Listed here are 9 crystals of space group P3m1 and their elastic constant C11 and static permittivity, each value calculated by VASP 6.6.1 with PBEsol.

| crystal | C11 (GPa) | static relative permittivity |
|---|---|---|
| CaZnTeSe | 51 | 9 |
| MgZnCd4S6 | 87 | 9 |
| MgBeSe2 | 88 | 8 |
| LuAlP2 | 94 | 12 |
| ZnBeS2 | 142 | 8 |
| Al2GaAsP2 | 150 | 12 |
| Ga2CS | 219 | 13 |
| ScInO3 | 273 | 24 |
| Sc3Ga2InN6 | 402 | 45 |

A higher elastic constant C11 generally goes with a higher static permittivity here, though not in every case. MgBeSe2 and CaZnTeSe go against this: MgBeSe2 has the higher elastic constant C11 (88 GPa against 51 GPa) but the lower static permittivity (8 against 9). Mean static permittivity: 23 for the 3 crystals that contain gallium, 12 for the others.